**Computed volume per atom, density and band gap for crystals that contain chlorine**

Using VASP, the volume per atom, density and band gap of 15 crystals that contain chlorine were calculated with PBE+D3(BJ). The results are tabulated below. Unlike the other columns, the mean atomic mass follows from the formula alone.

| crystal | volume per atom (Å³) | mean atomic mass (u) | density (g/cm³) | band gap (eV) |
|---|---|---|---|---|
| WBrCl3O (P1) | 24.5 | 64 | 4.4 | 1.6 |
| NaCl (CsCl type) | 20.3 | 29 | 2.4 | 4.2 |
| LiCl (rock salt) | 15.9 | 21 | 2.2 | 6.7 |
| SrCl2 (fluorite) | 28.2 | 53 | 3.1 | 5.3 |
| TlCl (CsCl type) | 30.1 | 120 | 6.6 | 2.2 |
| HgH4C4N2Cl2 (C2/m) | 13.4 | 27 | 3.4 | 2.3 |
| H14C4N10Cl2O (P1) | 10.4 | 9 | 1.5 | 4.1 |
| MgH16Cl2O8 (P1) | 11.3 | 9 | 1.3 | 3.8 |
| CsCl (CsCl type) | 35.0 | 84 | 4.0 | 5.3 |
| AgCl (rock salt) | 20.9 | 72 | 5.7 | 0.9 |
| CsCl (rock salt) | 42.3 | 84 | 3.3 | 5.0 |
| SnCl (wurtzite) | 25.3 | 77 | 5.1 | 0.0 |
| NaCl (rock salt) | 21.8 | 29 | 2.2 | 5.2 |
| RbCl (rock salt) | 35.8 | 60 | 2.8 | 5.0 |
| SrCdCl4 (P-3m1) | 27.9 | 57 | 3.4 | 3.4 |

TlCl shows the highest density of the table and MgH16Cl2O8 the lowest. Crystals with a higher mean atomic mass mostly have a higher density as well.

Not all crystals follow this pattern. For CsCl (rock salt), the mean atomic mass is 84 u and thus higher than the 64 u of WBrCl3O, while the density of CsCl (rock salt) (3.3 g/cm³) is lower than that of WBrCl3O (4.4 g/cm³). Although its atoms are heavier on average than those of WBrCl3O, CsCl (rock salt) is the less dense crystal. Each atom takes up more room (42.3 Å³ against 24.5 Å³), and density is the mean atomic mass divided by the volume per atom.